Calculated density and mean nearest-neighbour distance of crystals of space group Cm

Calculations with LDA in CP2K 2026.2 gave the density and mean nearest-neighbour distance shown here for 19 crystals of space group Cm. Unlike the other quantities, the mean atomic mass requires no calculation beyond the formula.

```
crystal	mean atomic mass (u)	density (g/cm³)	mean nearest-neighbour distance (Å)
ZnHg3Te2Se2	135	7.68	2.59
Co3Ni3Sn4S4	68	7.57	2.27
BiSbTe3	143	7.45	2.92
Bi2Sb2Te3Se3	128	7.32	2.82
TiMoSnTe6	114	7.18	2.75
Mo3Se5S	79	6.87	2.45
Si2GeSn3N8	43	6.64	1.90
Ge2Sb2Te3Se2	103	6.13	2.74
Cd4TeSe3	102	5.83	2.64
Cd5PbSe3S3	92	5.65	2.55
Mo3SeS5	59	5.62	2.40
AlGaIn2Se6	80	5.60	2.50
ScAlIn2N4	45	5.47	1.99
Ga5InSb3P3	77	5.24	2.43
Al2Ga5InAs8	70	5.07	2.44
Al2In2BAs5	67	5.03	2.33
Al4GaBN6	23	3.94	1.77
Al5GaP3N3	28	3.24	2.04
Al8Si3C3	24	2.63	2.12
```

The density is highest for ZnHg3Te2Se2 (7.68 g/cm³) and lowest for Al8Si3C3 (2.63 g/cm³). Crystals with a higher density tend to have a higher mean atomic mass. The tendency does not hold in every case. Compare Co3Ni3Sn4S4 and Ge2Sb2Te3Se2: the former has the higher density (7.57 g/cm³ against 6.13 g/cm³), but its mean atomic mass is lower (68 u against 103 u). Although the atoms of Ge2Sb2Te3Se2 are heavier than those of Co3Ni3Sn4S4, Ge2Sb2Te3Se2 has the lower density, because its volume per atom of 28.0 Å³ exceeds the 15.0 Å³ of Co3Ni3Sn4S4. For ZnHg3Te2Se2 and Co3Ni3Sn4S4, the density is 7.68 g/cm³ and 7.57 g/cm³ respectively, nearly the same, whereas the mean atomic mass is 135 u and 68 u. Among the 7 crystals that contain aluminium, the density averages 4.43 g/cm³. The other crystals average 6.60 g/cm³.